## Calculated defect formation energy and outward shift of the neighbours of point defects in crystals that contain germanium

This table holds defect formation energy and outward shift of the neighbours of 8 point defects in crystals that contain germanium, all worked out by calculation in UPET with PET-OMat-S+D3(BJ).

| crystal | crystal structure | defect | defect formation energy (eV) | mean outward shift of neighbours (Å) |
|---|---|---|---|---|
| TiHg4GeSe8 | C2 | Se vacancy (site 3 of 4), cell of 27 atoms | 1.7 | -0.63 |
| GeSeS | P3m1 | S-on-Se antisite (site 1 of 2), cell of 24 atoms | -0.4 | -0.04 |
| Ge3N4 | P6_3/m | Ge vacancy, cell of 27 atoms | 9.2 | 0.00 |
| TiPtGe | half-Heusler | Pt vacancy, cell of 23 atoms | 3.2 | -0.16 |
| SiGeO4 | I4_1md | Ge vacancy, cell of 47 atoms | 11.5 | 0.05 |
| SiGeSnN4 | P2_1/m | Ge vacancy, cell of 27 atoms | 9.1 | 0.02 |
| GeSnBi4Te4Se4 | – | Se vacancy (site 1 of 4), sheet, cell of 27 atoms | 1.6 | -0.23 |
| SiGe5N8 | Pm | N vacancy (site 1 of 8), cell of 27 atoms | 3.2 | -0.06 |

The outward shift of the neighbours and the defect formation energy broadly rise together in this table. The S-on-Se antisite in GeSeS goes against this. Its outward shift of the neighbours is larger than that of the Se vacancy in TiHg4GeSe8 (-0.04 Å against -0.63 Å), yet its defect formation energy is lower (-0.4 eV against 1.7 eV). The outward shift of the neighbours ranges from -0.63 Å for the Se vacancy in TiHg4GeSe8 to 0.05 Å for the Ge vacancy in SiGeO4. Defect energies here are for neutral defects, with atoms exchanged with the pure elements.